# Crystals of space group Amm2 that contain germanium: net spin moment per atom, formation energy and volume per atom

The following values of net spin moment per atom, formation energy and volume per atom were calculated for 11 crystals of space group Amm2 that contain germanium with PBE, using VASP. No calculation is involved in the mean atomic mass, which is determined by the formula.

\begin{tabular}{lrrrr}
\hline
crystal & net moment per atom (μB) & mean atomic mass (u) & formation energy (eV/atom) & volume per atom (Å³) \\
\hline
Hf3Ni2RuGe3 & 0.00 & 107.98 & -0.689 & 15.8 \\
Ni2GeBi & 0.00 & 99.75 & -0.057 & 17.2 \\
Zr2ZnNi2Ge & 0.14 & 72.97 & -0.474 & 15.4 \\
Sc3CoRu2Ge3 & 0.00 & 68.20 & -0.734 & 16.1 \\
Sr5Ni17Ge8 & 0.00 & 67.23 & -0.375 & 16.0 \\
Mn3Ni3Ge2 & 0.83 & 60.77 & -0.127 & 12.0 \\
Ca5Ni17Ge8 & 0.00 & 59.31 & -0.434 & 15.2 \\
Ca5Fe17Ge8 & 1.10 & 57.69 & -0.139 & 16.0 \\
Ca3Sc2Mn17Ge8 & 0.97 & 57.50 & -0.094 & 15.6 \\
Ca5Co17Si2Ge6 & 0.39 & 56.47 & -0.231 & 15.1 \\
Mn5Si2Ge & 1.51 & 50.44 & -0.239 & 12.8 \\
\hline
\end{tabular}

- The 3 crystals that contain manganese have a mean net spin moment per atom of 1.10 μB, the others one of 0.20 μB.
- As a rule, though with exceptions, the crystals with a larger net spin moment per atom have a lower mean atomic mass.
- The tendency does not hold for Zr2ZnNi2Ge and Ca5Ni17Ge8. Although Zr2ZnNi2Ge has the larger net spin moment per atom, 0.14 μB compared with 0.00 μB, its mean atomic mass of 72.97 u is higher than the 59.31 u of Ca5Ni17Ge8.